The table lists the elastic constant C12, elastic constant C44, maximum zone-centre phonon frequency without LO shift and Young's modulus of 8 crystals of space group I4/mmm that contain cobalt, calculated with PET-OMat-S in UPET 0.3.1.

```
crystal	C12 (GPa)	C44 (GPa)	max. phonon at Γ, no LO shift (cm⁻¹)	Young's modulus (GPa)
FeCo2Ni	150	126	263.26	215.0
Co2Ni3Si10	98	63	390.61	134.6
CoNi2Sn6	71	22	183.90	77.3
Al3Co4	132	133	358.53	186.4
Co5Ni4	56	139	264.91	247.0
ScAl8Co4	70	61	415.59	192.5
CoIr2Si6	99	42	361.90	103.0
Mn2CoNi12Pd	77	123	289.96	222.9
```

Crystals with a higher Young's modulus mostly have a higher elastic constant C44 as well. Mn2CoNi12Pd departs from this pattern relative to Al3Co4. Its Young's modulus is higher, 222.9 GPa against 186.4 GPa, while its elastic constant C44 is lower, 123 GPa against 133 GPa. The Young's modulus is highest for Co5Ni4 (247.0 GPa) and lowest for CoNi2Sn6 (77.3 GPa).